# Calculated minimum direct gaps for crystals that contain carbon

The table lists 11 crystals that contain carbon with their minimum direct gaps. We calculated these values with RPBE, using ABINIT 10.8.3. Before computing these properties, we relaxed each structure with PBE. Unlike the other columns, the mean atomic mass comes from the formula.

| crystal | minimum direct gap (eV) | mean atomic mass (u) |
|---|---|---|
| MgCdC2O6 (R-3) | 4.534 | 26 |
| Si4SnC5 (I-4m2) | 1.292 | 29 |
| Zr3Si5C8 (P3m1) | 0.896 | 32 |
| GeC2O6 (C2) | 4.667 | 21 |
| SiC (Imm2) | 1.695 | 20 |
| Si7GeC8 (P3m1) | 3.285 | 23 |
| HfSi7C8 (P3m1) | 1.079 | 29 |
| VGaC2 (P6_3mc) | 0.805 | 36 |
| SiC (P3m1) | 2.891 | 20 |
| Si7SnC8 (P3m1) | 2.398 | 26 |
| TaGaC2 (P6_3mc) | 1.201 | 69 |

Among these crystals, the minimum direct gap is largest for GeC2O6 (4.667 eV). It is smallest for VGaC2 (0.805 eV). In most cases, the crystals with a higher mean atomic mass have a smaller minimum direct gap. Compare MgCdC2O6 with SiC (Imm2). The mean atomic mass is higher for MgCdC2O6 (26 u against 20 u). The minimum direct gap is larger for MgCdC2O6 (4.534 eV against 1.695 eV).